Here you will find 7 films with (001) faces, each with its ionisation energy and minimum direct gap. None of these values are measured. They come from revPBE calculations run in Quantum ESPRESSO. Before these calculations, all structures had been relaxed with PBEsol.

```
crystal,crystal structure,film,ionisation energy (eV),minimum direct gap (eV)
LaTaO4(001),C2/m,14.2 Å,6.01,3.8
Mg2PbSe3(001),–,"9 Å, Mg at the surface",4.95,0.7
HfTiO4(001),P-42_1m,18.5 Å,4.85,2.5
PbSe(001),–,"9 Å, Pb at the surface",4.39,0.9
CdSb(001),Pbca,8.5 Å,4.34,0.8
Sr2PbSe3(001),–,"9 Å, Sr at the surface",3.99,1.3
Ba2PbSe3(001),–,"9 Å, Ba at the surface",3.59,1.4
```

Of the crystals listed, LaTaO4(001) has the highest ionisation energy (6.01 eV) and Ba2PbSe3(001) the lowest (3.59 eV). Knowing the minimum direct gap of a crystal in this table tells you little about its ionisation energy. The mean ionisation energy is 4.23 eV among the 4 crystals that contain lead and 5.07 eV among the others.